# Crystals that contain nitrogen: longitudinal speed of sound, transverse speed of sound and Poisson's ratio

This brief covers 7 crystals that contain nitrogen. For each, it gives longitudinal speed of sound, transverse speed of sound and Poisson's ratio. The values come from PET-MAD-S 1.6 calculations run in UPET.

```
crystal           longitudinal speed of sound (km/s)  transverse speed of sound (km/s)  Poisson's ratio
RuWN (P4/nmm)                                  5.871                               2.9           0.3410
YScN2 (Cm)                                     8.088                               5.1           0.1774
GaAlN2 (P3m1)                                  8.612                               5.0           0.2482
WMoN2 (P3m1)                                   5.520                               2.5           0.3765
Ta5VN6 (P-6)                                   6.146                               3.6           0.2492
Y3Al2InN6 (P3m1)                               6.447                               3.1           0.3462
ScAlGa2N4 (Pm)                                 7.888                               4.3           0.2940
```

The Poisson's ratio spans from 0.1774 for YScN2 to 0.3765 for WMoN2. The transverse speed of sound and the Poisson's ratio tend to move in opposite directions. Crystals with a higher transverse speed of sound mostly have a lower Poisson's ratio. Y3Al2InN6 and RuWN form an exception. Y3Al2InN6 has a higher transverse speed of sound (3.1 km/s against 2.9 km/s). Its Poisson's ratio is higher all the same (0.3462 against 0.3410).